### Calculated density of states near the Fermi level, maximum shift of a host atom and outward shift of the neighbours of point defects in crystals that contain indium

Below are 9 point defects in crystals that contain indium with their density of states near the Fermi level, maximum shift of a host atom and outward shift of the neighbours. Each value was computed in VASP at the PBEsol level.

| crystal | crystal structure | defect | DOS within 0.4 eV of the Fermi level (states/eV per atom) | max. shift of a host atom (Å) | mean outward shift of neighbours (Å) |
|---|---|---|---|---|---|
| GaIn5As6 | Amm2 | In vacancy (next to 6 As), cell of 23 atoms | 0.35 | 1.028 | −0.04 |
| GaIn2SbAs2 | P3m1 | Sb vacancy, cell of 23 atoms | 0.18 | 0.533 | −0.29 |
| GaInAsN | P3m1 | Ga-on-As antisite, cell of 36 atoms | 0.11 | 0.102 | 0.01 |
| AlIn2As2N | Imm2 | N vacancy, cell of 29 atoms | 0.19 | 0.754 | 0.10 |
| KIn9Ni2 | P6/mmm | In vacancy (next to 8 In and 2 Ni), cell of 23 atoms | 0.35 | 0.219 | −0.06 |
| GaInBiSb | R3m | In vacancy, cell of 27 atoms | 0.31 | 0.606 | −0.53 |
| Li2InAg | F-43m | Li-on-In antisite, cell of 32 atoms | 0.32 | 0.060 | −0.03 |
| AlIn3Sb3As | R3m | As-on-In antisite (site 1 of 3), cell of 32 atoms | 0.49 | 0.302 | −0.09 |
| AlIn5Pt3 | P3m1 | Al vacancy, cell of 35 atoms | 0.39 | 0.305 | 0.21 |

Of all entries, the In vacancy in GaIn5As6 shows the largest maximum shift of a host atom, 1.028 Å. At the other end is the Li-on-In antisite in Li2InAg, with 0.060 Å. The maximum shift of a host atom gives no useful guide to the outward shift of the neighbours for these crystals. The As-on-In antisite in AlIn3Sb3As and the Al vacancy in AlIn5Pt3 have nearly the same maximum shift of a host atom, 0.302 Å and 0.305 Å. Their outward shift of the neighbours differs clearly: −0.09 Å against 0.21 Å.